All values of formation energy and Young's modulus in this table come from PET-OMAD-S calculations performed with UPET on 11 crystals that contain hafnium.

| crystal | structure | formation energy (eV/atom) | Young's modulus (GPa) |
|---|---|---|---|
| LuMg6Hf | P-6m2 | 0.0811 | 70.71 |
| Zr3Hf | Cu3Au type | 0.0370 | 34.14 |
| ZrHfTi2Si4Ge4 | C2 | -0.5651 | 208.87 |
| HfMoSi | P3m1 | -0.0926 | 105.60 |
| HfGaHg | P-6m2 | -0.2176 | 109.87 |
| HfTa4C5 | R-3m | -0.7805 | 420.00 |
| HfTiN | Cmmm | -1.4327 | 306.53 |
| Hf5CN4 | I4/m | -1.7979 | 410.38 |
| Hf2SiC | P4/mmm | -0.4113 | 212.71 |
| SrHfPt2 | Amm2 | -0.6990 | 76.44 |
| HfNb2C3 | C2/m | -0.7872 | 386.05 |

Of all entries, Hf5CN4 has the lowest formation energy at -1.7979 eV/atom, whereas LuMg6Hf reaches 0.0811 eV/atom, the highest formation energy listed. In most cases, a higher Young's modulus goes together with a lower formation energy. Compared with SrHfPt2, HfGaHg has a higher Young's modulus (109.87 GPa vs. 76.44 GPa) and still a higher formation energy (-0.2176 eV/atom vs. -0.6990 eV/atom), contrary to the trend. Averaged over the 4 entries that contain carbon, the formation energy is -0.9442 eV/atom, whereas the remaining crystals average -0.4127 eV/atom.